# Table of formation energy, density and mean nearest-neighbour distance for crystals that contain titanium

We calculated the formation energy, density and mean nearest-neighbour distance of 11 crystals that contain titanium with MACE-MPA-0, using MACE, and collected the results in this table.

| crystal | formation energy (eV/atom) | density (g/cm³) | mean nearest-neighbour distance (Å) |
|---|---|---|---|
| BaSrTi2O6 (I4mm) | −3.26 | 5.374 | 2.084 |
| Zr2TiSiO8 (C2/m) | −3.13 | 4.761 | 1.896 |
| Zr3Ti2Pb5O15 (R3m) | −2.53 | 7.595 | 2.079 |
| HfTi2N3 (C2/m) | −1.78 | 8.425 | 2.124 |
| Zr2HfTiSi4 (Pm) | −0.86 | 6.447 | 2.549 |
| Zr2TiC3 (P-3m1) | −0.82 | 5.985 | 2.292 |
| SrTiSnPbSe6 (F-43m) | −0.63 | 5.664 | 2.758 |
| TiCoGe (P-62m) | −0.61 | 7.212 | 2.467 |
| TiTaAl4Co6 (Pmm2) | −0.51 | 7.714 | 2.514 |
| TiCo (WC type) | −0.06 | 6.542 | 2.561 |
| TiW2 (cubic Laves) | 0.07 | 13.180 | 2.797 |

At 2.797 Å, the mean nearest-neighbour distance of TiW2 is the largest mean nearest-neighbour distance here. The smallest mean nearest-neighbour distance is that of Zr2TiSiO8, at 1.896 Å. On the whole, a larger mean nearest-neighbour distance goes along with a higher formation energy in this table. Not every pair fits. The mean nearest-neighbour distance of Zr2HfTiSi4 is larger than that of TiCoGe (2.549 Å against 2.467 Å), and still the formation energy of Zr2HfTiSi4 is lower (−0.86 eV/atom against −0.61 eV/atom).